For this table we calculated the transverse speed of sound, elastic constant C33 and maximum zone-centre phonon frequency without LO shift of 8 crystals that contain hafnium, using PET-OMAD-S as implemented in UPET.

```
crystal,transverse speed of sound (km/s),C33 (GPa),"max. phonon at Γ, no LO shift (cm⁻¹)"
HfSnS4 (I-4),1.319,25,375
HfSiSe (P4/nmm),2.890,148,332
Hf2TiMoN4 (R3m),3.175,347,581
HfTiRuN3 (P3m1),3.886,379,563
Hf2TiC3 (P-3m1),3.973,424,668
Hf2NbCN2 (P3m1),3.690,429,647
Hf4Mo2CN5 (P-3m1),3.241,455,678
HfSiGe4N8 (R3m),4.234,497,955
```

On the whole, elastic constant C33 and maximum zone-centre phonon frequency without LO shift rise together here: a higher elastic constant C33 usually comes with a higher maximum zone-centre phonon frequency without LO shift. An example that goes the other way: the elastic constant C33 of HfSiSe (148 GPa) is higher than that of HfSnS4 (25 GPa), and still HfSiSe has a lower maximum zone-centre phonon frequency without LO shift, 332 cm⁻¹ compared with 375 cm⁻¹. Of the crystals in the table, 5 contain nitrogen. Their mean maximum zone-centre phonon frequency without LO shift is 685 cm⁻¹, while the rest average 458 cm⁻¹. If you sort by maximum zone-centre phonon frequency without LO shift, HfSiGe4N8 comes out on top with 955 cm⁻¹, while HfSiSe sits at the bottom with 332 cm⁻¹.